Values of band gaps for 7 crystals that contain tungsten. They were calculated in VASP 6.6.1 with optB88-vdW. Relaxation of the structures was done earlier, with r2SCAN+D3(BJ). Unlike the other columns, the mean atomic mass is derived from the formula.

| crystal | structure | mean atomic mass (u) | band gap (eV) |
|---|---|---|---|
| W2Se3S | Cm | 106 | 1.00 |
| TaWS4 | R3m | 82 | 0.00 |
| WS2 | R3m | 83 | 1.04 |
| WSe3 | P4/ncc | 105 | 0.48 |
| TaWMo2S8 | Imm2 | 68 | 0.00 |
| W2N3 | P6_3/mmc | 82 | 0.00 |
| W2Se3S | C2/m | 106 | 0.92 |

Mean band gap: 0.80 eV for the 3 crystals that contain selenium, 0.26 eV for the rest. There is a tendency here. Crystals with a larger band gap usually have a higher mean atomic mass. WS2 goes against this: its band gap is larger than that of W2Se3S (C2/m) (1.04 eV against 0.92 eV), yet its mean atomic mass is lower (83 u against 106 u).